**Mean nearest-neighbour distance and surface energy for films that contain aluminium**

Included here are 8 films that contain aluminium, each with its mean nearest-neighbour distance and surface energy. The calculations were carried out in LAMMPS at the MEAM level.

| crystal | crystal structure | film | mean nearest-neighbour distance (Å) | surface energy (J/m²) |
|---|---|---|---|---|
| TiAl3(100) | I4/mmm | 5.8 Å | 2.8151 | 1.5 |
| Al5Ni(100) | C2/m | 6.7 Å | 2.6552 | 0.6 |
| Al3Ni(11-20) | R-3m | 5.7 Å | 2.5353 | 1.1 |
| Al3CoNi2(100) | Cmmm | 6.1 Å | 2.4282 | 1.6 |
| Al2Ni(100) | Immm | 7.8 Å | 2.5552 | 1.6 |
| AlNi(110) | CsCl type | 8.1 Å | 2.4910 | 1.7 |
| AlN(110) | rock salt | 8.6 Å | 1.9865 | 2.7 |
| MgAl4(001) | C2/m | 6.2 Å | 2.6968 | 0.8 |

As a rule, though not without exception, a larger mean nearest-neighbour distance is accompanied by a lower surface energy in this set. The trend does not hold for TiAl3(100) and Al5Ni(100). Although TiAl3(100) has the larger mean nearest-neighbour distance of the two (2.8151 Å versus 2.6552 Å), its surface energy of 1.5 J/m² is higher than that of Al5Ni(100) (0.6 J/m²).